Survey of substitution energy, distance to the site's neighbours and change in volume per atom in indium-doped crystals

The table below lists the substitution energy, distance to the site's neighbours and change in volume per atom of 6 indium-doped crystals, all calculated with MACE-MPA-0 in MACE.

```
crystal      crystal structure                      defect  substitution energy (eV)  mean distance to neighbours (Å)  change in volume (%)
MgCu4Sn                  F-43m  In-doped, cell of 24 atoms                      0.77                           3.0085                 1.170
BaSn3S4                     Pm  In-doped, cell of 32 atoms                      0.35                           2.6697                −0.551
MgZnCd2TeS3                 Pm  In-doped, cell of 32 atoms                      0.39                           2.6029                −0.098
TaSiC2                  P6_3mc  In-doped, cell of 32 atoms                      1.76                           2.2314                 1.359
HfGeSn2N4                   Cm  In-doped, cell of 32 atoms                      0.60                           2.1603                 2.489
Al2GaN3                     Pm  In-doped, cell of 24 atoms                      1.66                           2.1089                 2.773
```

There is a general tendency for a larger change in volume per atom to come with a smaller distance to the site's neighbours, with some exceptions. An exception to this trend shows up with In-doped MgCu4Sn and In-doped BaSn3S4. Although In-doped MgCu4Sn has the larger change in volume per atom of the two (1.170 % against −0.551 %), its distance to the site's neighbours is larger, at 3.0085 Å against 2.6697 Å. The largest distance to the site's neighbours belongs to In-doped MgCu4Sn and the smallest distance to the site's neighbours to In-doped Al2GaN3, with 3.0085 Å and 2.1089 Å respectively. For the 3 entries that contain tin, the mean distance to the site's neighbours comes to 2.6128 Å, while the remaining crystals average 2.3144 Å. Each defect is neutral, and any atom added or removed is exchanged with its pure element.